Table of point defects in crystals that contain oxygen with their change in volume per atom and maximum gap near the Fermi level

The table below lists the change in volume per atom and maximum gap near the Fermi level of 15 point defects in crystals that contain oxygen, all calculated with r2SCAN in VASP 6.6.1.

| crystal | crystal structure | defect | change in volume (%) | max. gap near the Fermi level (eV) |
|---|---|---|---|---|
| YClO | P4/nmm | Sr-doped, cell of 24 atoms | 2.532 | 5.49 |
| Na2MgC2O6 | R-3 | Li-doped, cell of 44 atoms | -0.398 | 5.22 |
| BaSrZr2O6 | Imm2 | 8.33% F | 1.008 | 4.09 |
| NbPO5 | P4/nmm | Ta-doped, cell of 28 atoms | -0.416 | 3.73 |
| Li3NbO4 | I-43m | S-doped, cell of 32 atoms | 5.783 | 3.55 |
| Mg3ZnO4 | Pm-3m | Al-doped, cell of 32 atoms | 0.797 | 2.70 |
| InBO3 | R-3c | 25% Si | 6.806 | 2.61 |
| LiIO3 | P6_3 | Co-doped, cell of 30 atoms | 0.959 | 2.38 |
| Rb2Al2As2O7 | Imm2 | 14.3% N | 2.459 | 2.17 |
| AgReO4 | I4_1/a | 12.5% Pb | 1.204 | 2.15 |
| HfSn3O8 | Pmmm | Pd-doped, cell of 24 atoms | -1.520 | 1.24 |
| BiSbO4 | Cmmm | F-doped, cell of 24 atoms | 2.016 | 1.09 |
| ZrHfSi2O8 | P-4m2 | 12.5% N | 1.302 | 1.06 |
| MgTiO3 | R-3 | 16.7% P | 19.883 | 0.90 |
| MgCr2O4 | spinel | 12.5% Mn | 0.352 | 0.69 |

The change in volume per atom ranges from -1.520 % for Pd-doped HfSn3O8 up to 19.883 % for MgTiO3 with 16.7% P. I don't see any clear relation between the change in volume per atom and the maximum gap near the Fermi level in this table.